The data cover 11 crystals that contain tellurium. Their minimum direct gaps were computed in Quantum ESPRESSO at the PBEsol level. The mean atomic mass is not a result of the calculations. It follows from the formula.

```
crystal            minimum direct gap (eV)  mean atomic mass (u)
ZrTeO4 (Cmmm)                        1.707                 47.14
TeO2 (P4_12_12)                      2.875                 53.20
CsTeCN (Pnma)                        3.014                 71.63
Zn5Te4Se (Imm2)                      1.072                 91.63
VCu3Te4 (P-43m)                      0.875                 94.00
Zn3Sn2Te4Se (Cm)                     0.442                102.29
TaCu3Te3Se (R3m)                     1.552                104.17
SrTe (rock salt)                     2.332                107.61
ZnPbTeSe (P3m1)                      0.977                119.79
MgPb2TeSe2 (Imm2)                    0.799                120.71
Pb5Te2Se3 (C2/m)                     0.362                152.81
```

Among these crystals, the minimum direct gap is largest for CsTeCN (3.014 eV). It is smallest for Pb5Te2Se3 (0.362 eV). The mean atomic mass and the minimum direct gap tend to move in opposite directions. Where the mean atomic mass is higher, the minimum direct gap is mostly smaller. SrTe and Zn5Te4Se form an exception. The mean atomic mass of SrTe is 107.61 u, against 91.63 u for Zn5Te4Se. The minimum direct gap of SrTe is 2.332 eV, which is larger than the 1.072 eV of Zn5Te4Se. Likewise, ZnPbTeSe runs against the tendency when compared with Zn3Sn2Te4Se. Its mean atomic mass of 119.79 u is higher than the 102.29 u of Zn3Sn2Te4Se. Its minimum direct gap of 0.977 eV is larger than the 0.442 eV of Zn3Sn2Te4Se. The 6 crystals that contain selenium have a mean minimum direct gap of 0.867 eV. The other crystals have a mean of 2.161 eV. Zn3Sn2Te4Se and TaCu3Te3Se have nearly the same mean atomic mass, at 102.29 u and 104.17 u. Their values of the minimum direct gap differ clearly, at 0.442 eV and 1.552 eV.